Calculated maximum gap near the Fermi level and outward shift of the neighbours of zinc vacancies in crystals that contain selenium

The table below lists the maximum gap near the Fermi level and outward shift of the neighbours of 8 zinc vacancies in crystals that contain selenium, which I calculated with PBEsol in VASP.

\begin{tabular}{lrrrr}
\hline
crystal & crystal structure & defect & max. gap near the Fermi level (eV) & mean outward shift of neighbours (Å) \\
\hline
Zn4CdTe4Se & R3m & Zn vacancy (site 1 of 4), cell of 29 atoms & 0.4 & -0.17 \\
Zn3HgTe2Se2 & Pmm2 & Zn vacancy (site 3 of 3), cell of 31 atoms & 0.4 & -0.17 \\
Zn4SeS3 & P3m1 & Zn vacancy (site 4 of 4), cell of 31 atoms & 1.6 & -0.15 \\
Zn2SeS & Cm & Zn vacancy (site 1 of 6), cell of 35 atoms & 1.6 & -0.14 \\
Zn2TeSe & P3m1 & Zn vacancy (next to 3 Se and 1 Te), cell of 35 atoms & 0.8 & -0.11 \\
Zn6Cd2SeS7 & P3m1 & Zn vacancy (site 3 of 6), cell of 47 atoms & 1.2 & -0.02 \\
Zn3Cd3SeS5 & P3m1 & Zn vacancy (next to 3 S and 1 Se), cell of 35 atoms & 1.1 & 0.01 \\
ZnHgSeS & R3m & Zn vacancy, cell of 27 atoms & 0.3 & 0.01 \\
\hline
\end{tabular}

Here outward shift of the neighbours and maximum gap near the Fermi level do not follow each other in any obvious way.